**Computed density of states near the Fermi level, maximum atomic spin moment and degree of spin polarisation near the Fermi level, crystals that contain iron**

This table gives calculated density of states near the Fermi level, maximum atomic spin moment and degree of spin polarisation near the Fermi level of 10 crystals that contain iron. The calculations were done with PBEsol in GPAW 26.7.0. The mean atomic mass needs no calculation, since it follows from each formula.

| crystal | structure | mean atomic mass (u) | DOS within 0.2 eV of the Fermi level (states/eV per atom) | max. spin moment of an atom (μB) | degree of spin polarisation (%) |
|---|---|---|---|---|---|
| Fe3PdB2 | Fmm2 | 49.26 | 0.597 | 2.18 | 17.70 |
| FeCu2WSb2 | P4mm | 101.72 | 0.735 | 1.72 | 5.40 |
| Fe3Ni2Pt | P3m1 | 80.00 | 0.832 | 2.77 | 56.31 |
| AlFe | P2_13 | 41.41 | 0.993 | 1.65 | 35.69 |
| Fe2Co3Pt3 | R-3m | 109.22 | 0.996 | 2.82 | 66.01 |
| VFe2N3 | P-3m1 | 34.11 | 1.016 | 1.56 | 47.33 |
| CrFeNi2 | P4mm | 56.31 | 1.071 | 1.97 | 5.61 |
| FeIr7 | Fm-3m | 175.17 | 1.085 | 2.64 | 26.14 |
| Fe4Ni | C2/m | 56.41 | 1.121 | 2.40 | 16.89 |
| Fe7Ni | Pmmm | 56.20 | 1.209 | 2.54 | 8.70 |

Mean atomic mass and maximum atomic spin moment mostly change together, with higher mean atomic masses going along with larger maximum atomic spin moments. Compare FeCu2WSb2 and Fe7Ni. With 101.72 u, the mean atomic mass of FeCu2WSb2 is higher than the 56.20 u of Fe7Ni, yet its maximum atomic spin moment, 1.72 μB, is smaller than 2.54 μB. Fe2Co3Pt3 has the largest maximum atomic spin moment in the table (2.82 μB), and VFe2N3 has the smallest maximum atomic spin moment (1.56 μB).